Below are 13 chlorine-doped crystals. Their distance to the site's neighbours and change in volume per atom were computed at the MACE-MPA-0 level with MACE.

| crystal | crystal structure | defect | mean distance to neighbours (Å) | change in volume (%) |
|---|---|---|---|---|
| Cd4TeSe3 | P4/mmm | Cl-doped, cell of 32 atoms | 2.97 | -1.1 |
| NaInS2 | R-3m | Cl-doped, cell of 28 atoms | 2.92 | 1.4 |
| HfSO | P2_13 | Cl-doped, cell of 24 atoms | 2.90 | 0.2 |
| Cd2SeS | P-4m2 | Cl-doped, +3% biaxial strain in the (001) plane, cell of 32 atoms | 2.86 | 0.8 |
| Mg4Se3S | Pm-3m | Cl-doped, cell of 32 atoms | 2.86 | 0.6 |
| In2Cu2SeS3 | C2 | Cl-doped, cell of 32 atoms | 2.84 | 1.7 |
| Sr3AlO | Pm-3m | Cl-doped, cell of 40 atoms | 2.83 | 3.8 |
| ZnCdTeSe | R3m | Cl-doped, cell of 28 atoms | 2.81 | 0.2 |
| LaTaO4 | Cmc2_1 | Cl-doped, cell of 24 atoms | 2.49 | 4.2 |
| Ba2ScTaO6 | Pmm2 | Cl-doped, cell of 40 atoms | 2.49 | 2.7 |
| Ta2O5 | Cmmm | Cl-doped, cell of 28 atoms | 2.46 | 3.1 |
| BaSrTi2O6 | R3m | Cl-doped, cell of 30 atoms | 2.46 | 4.1 |
| MgZnO2 | Amm2 | Cl-doped, −0.5% biaxial strain in the (10-10) plane, cell of 32 atoms | 2.36 | 3.3 |

The distance to the site's neighbours ranges from 2.36 Å for Cl-doped MgZnO2 to 2.97 Å for Cl-doped Cd4TeSe3. So Cl-doped Cd4TeSe3 has the largest value, and Cl-doped MgZnO2 has the smallest. Next we compare the distance to the site's neighbours with the change in volume per atom. Crystals with a larger distance to the site's neighbours mostly have a smaller change in volume per atom. An example against the trend is Cl-doped NaInS2 compared with Cl-doped ZnCdTeSe. With 2.92 Å against 2.81 Å, Cl-doped NaInS2 has the larger distance to the site's neighbours. Its change in volume per atom, however, is larger: 1.4 % against 0.2 %. We find the same kind of exception for Cl-doped LaTaO4 and Cl-doped MgZnO2. Here Cl-doped LaTaO4 has the larger distance to the site's neighbours, 2.49 Å compared with 2.36 Å. Its change in volume per atom should then follow the tendency. Instead, the change in volume per atom of Cl-doped LaTaO4 is larger, at 4.2 % compared with 3.3 % for Cl-doped MgZnO2.